### Crystals that contain boron compared by density and band gap

For 12 crystals that contain boron, density and band gap were calculated with OFR2, using VASP 6.6.1. The results are collected below.

```
crystal   structure  density (g/cm³)  band gap (eV)
ScB3N4        P-43m              3.5            3.0
AlB2N3        P-4m2              3.4            2.5
BP             R-3m              3.0            0.9
Al3BP2N2      P-4m2              2.9            0.5
B2PN         Pmn2_1              3.2            0.5
BAs            R-3m              5.1            0.4
Ga3BP2N2      P-4m2              4.8            0.3
In3BP2N2      P-4m2              5.5            0.0
B2AsN        Pmn2_1              4.8            0.0
MoB            Cmcm              8.6            0.0
Zn3BN3       P4/mmm              5.7            0.0
Cd3BN3       P4/mmm              6.9            0.0
```

Crystals with higher densities mostly have smaller band gaps. The trend does not always hold. ScB3N4 has a higher density than Al3BP2N2 (3.5 g/cm³ against 2.9 g/cm³), yet its band gap is larger: 3.0 eV compared with 0.5 eV. Averaged over the 5 crystals that contain phosphorus, the density is 3.9 g/cm³. For the remaining crystals it is 5.4 g/cm³. Down the group, the density increases steadily: Al3BP2N2 2.9 g/cm³, Ga3BP2N2 4.8 g/cm³, In3BP2N2 5.5 g/cm³. MoB has the highest density in the table (8.6 g/cm³), and Al3BP2N2 has the lowest density (2.9 g/cm³).